We calculated the formation energy, density and mean nearest-neighbour distance of 17 crystals that contain magnesium with PBE, using Quantum ESPRESSO 7.5. The table collects the results. The mean atomic mass is not a calculated result. It follows from the formula.

\begin{tabular}{lrrrr}
\hline
crystal & formation energy (eV/atom) & density (g/cm³) & mean nearest-neighbour distance (Å) & mean atomic mass (u) \\
\hline
CaMg3O4 (Pm-3m) & -2.609 & 3.34 & 2.2229 & 22.12 \\
MgCd4O5 (R3m) & -1.275 & 5.73 & 2.1541 & 55.39 \\
Mg2CdAg3 (P-3m1) & -0.204 & 7.17 & 2.8619 & 80.77 \\
Mg3ZnO4 (R-3m) & -2.337 & 4.30 & 2.1291 & 25.29 \\
MgZn3CdSe5 (R3m) & -0.779 & 4.76 & 2.5148 & 72.77 \\
MgCd2Ag4Sn (R-3m) & -0.068 & 8.42 & 2.8834 & 99.91 \\
MgCu2Si2O6 (R-3) & -1.782 & 3.74 & 1.7300 & 27.60 \\
Y2MgAg2Sn (P3m1) & -0.378 & 6.13 & 2.9083 & 89.43 \\
MgGeO3 (R-3) & -2.084 & 4.76 & 1.9212 & 28.99 \\
MgCdCo4O8 (F-43m) & -1.284 & 5.79 & 1.9505 & 35.75 \\
Mg2GeSnN4 (Pc) & -0.450 & 4.66 & 1.9842 & 37.00 \\
Mg5Hg3Se4S4 (R3m) & -0.884 & 4.59 & 2.5523 & 72.96 \\
LiMgN (half-Heusler) & -0.648 & 2.40 & 2.1662 & 15.08 \\
Mg2TeS (P-4m2) & -1.103 & 3.06 & 2.5826 & 52.07 \\
LaMgGe (I4\_1md) & -0.548 & 5.01 & 2.8663 & 78.61 \\
RbMgCl3 (P6\_3/mmc) & -1.972 & 2.55 & 2.7347 & 43.22 \\
MgHgSe2 (P3m1) & -0.708 & 5.51 & 2.6361 & 95.71 \\
\hline
\end{tabular}

The density ranges from 2.40 g/cm³ for LiMgN up to 8.42 g/cm³ for MgCd2Ag4Sn. Crystals with a higher mean atomic mass mostly have a higher density too. MgCdCo4O8 and Mg5Hg3Se4S4 are one counterexample. The mean atomic mass of Mg5Hg3Se4S4 (72.96 u) is higher than that of MgCdCo4O8 (35.75 u), but the density of Mg5Hg3Se4S4 (4.59 g/cm³) is lower than that of MgCdCo4O8 (5.79 g/cm³). Why is Mg5Hg3Se4S4 less dense than MgCdCo4O8 when its atoms are heavier? Density is mean atomic mass divided by volume per atom, and the volume per atom of Mg5Hg3Se4S4 is 26.4 Å³, against 10.3 Å³ for MgCdCo4O8. That larger volume decides it. Of the crystals here, 3 contain silver. The density averages 7.24 g/cm³ among them and 4.30 g/cm³ among the rest.